The table lists the net spin moment per atom and volume per atom of 9 crystals of space group R3m, calculated with PBE+U in VASP. Unlike the other columns, the mean atomic mass follows directly from the formula.

\begin{tabular}{lrrr}
\hline
crystal & net moment per atom (μB) & mean atomic mass (u) & volume per atom (Å³) \\
\hline
Li3Ni3OF7 & 0.429 & 24.71 & 10.82 \\
LiCo2OF3 & 0.000 & 28.26 & 11.31 \\
LiCo11O17 & 0.204 & 31.97 & 11.31 \\
RbCr11O17 & 1.138 & 32.05 & 13.04 \\
Nb4Co3O13 & 0.450 & 37.82 & 15.27 \\
MnCr3Ag2O8 & 0.928 & 39.62 & 12.05 \\
Sr4MnRe2O12 & 0.263 & 51.04 & 13.96 \\
Ba4MnOs2O12 & 0.158 & 61.93 & 14.86 \\
CrAgSe2 & 0.750 & 79.45 & 22.09 \\
\hline
\end{tabular}

At 22.09 Å³, the volume per atom of CrAgSe2 is the largest in the set. That of Li3Ni3OF7, 10.82 Å³, is the smallest. The mean atomic mass and the volume per atom generally rise together across the table. The tendency does not hold for Sr4MnRe2O12 and Nb4Co3O13. The mean atomic mass of Sr4MnRe2O12 is higher, 51.04 u against 37.82 u, but its volume per atom, 13.96 Å³, is smaller than that of Nb4Co3O13, 15.27 Å³. Crystals that contain lithium, 3 in number, average a volume per atom of 11.15 Å³. The rest average 15.21 Å³. Some of these crystals exist only on paper, and calculations of this type do not tell whether all of them can be made.